Using VASP at the PBE+D3(BJ) level, we obtain the energy above the bulk, band gap, layer spacing and electron affinity of 8 sheets that contain sulfur, listed in the table.

| crystal | form | energy above the bulk (J/m²) | band gap (eV) | layer spacing (Å) | electron affinity (eV) |
|---|---|---|---|---|---|
| GaSBr | 2 layers | 0.26 | 1.44 | 7.74 | 4.9 |
| PtS2 | 4 layers | 0.61 | 0.44 | 4.72 | 4.9 |
| Sb6Te8S | 2 layers | 0.44 | 0.43 | 9.97 | 4.3 |
| SiS2 | 4 layers | 0.33 | 1.55 | 5.47 | 4.0 |
| ZrS2 | 5 layers | 0.43 | 0.83 | 5.72 | 5.4 |
| Sb4Se5S | 2 layers | 0.51 | 0.85 | 6.02 | 4.2 |
| Hf3SeS5 | 3 layers | 0.42 | 0.94 | 5.85 | 5.2 |
| ZrTiSn2S8 | 2 layers | 0.38 | 0.79 | 5.77 | 5.8 |

Sb6Te8S gives the largest layer spacing, 9.97 Å. At the other end, PtS2 gives 4.72 Å. In this table the energy above the bulk and the layer spacing show no clear relation.